# Crystals that contain barium: effective electron mass, effective hole mass and volume per atom

Each row of the table is one of 7 crystals that contain barium, and the columns give the effective electron mass, effective hole mass and volume per atom. All values come from calculations with LDA, run in SIESTA 5.4.2.

```
crystal      structure  electron mass (mₑ)  hole mass (mₑ)  volume per atom (Å³)
BaCa3Zr4O12      P-42m                0.93           0.938                 13.10
BaW2PbO8           I-4                1.15           2.574                 15.07
Ba3Sc2O5F2      I4/mmm                0.68           1.721                 15.14
Ba3SrF8          Pm-3m                0.56           2.936                 17.65
BaO          rock salt                0.46           0.931                 20.17
BaMg2As2         P-3m1                0.33           0.249                 25.95
Ba3Na3BiP2         P-6                0.22           0.202                 29.42
```

Ba3Na3BiP2 has the largest volume per atom in this set, 29.42 Å³, while BaCa3Zr4O12 has the smallest, 13.10 Å³. The effective electron mass and the volume per atom tend to run in opposite directions here: a larger effective electron mass usually comes with a smaller volume per atom. Not every pair follows the trend. BaW2PbO8, whose effective electron mass is larger than that of BaCa3Zr4O12 (1.15 mₑ versus 0.93 mₑ), has a volume per atom of 15.07 Å³, which is larger than the 13.10 Å³ found for BaCa3Zr4O12. Averaged over the 4 crystals that contain oxygen, the volume per atom is 15.87 Å³. For the remaining crystals the mean is 24.34 Å³.

Not every crystal here is known to be makeable. Calculations like these cannot settle that, and some of the crystals exist only on paper.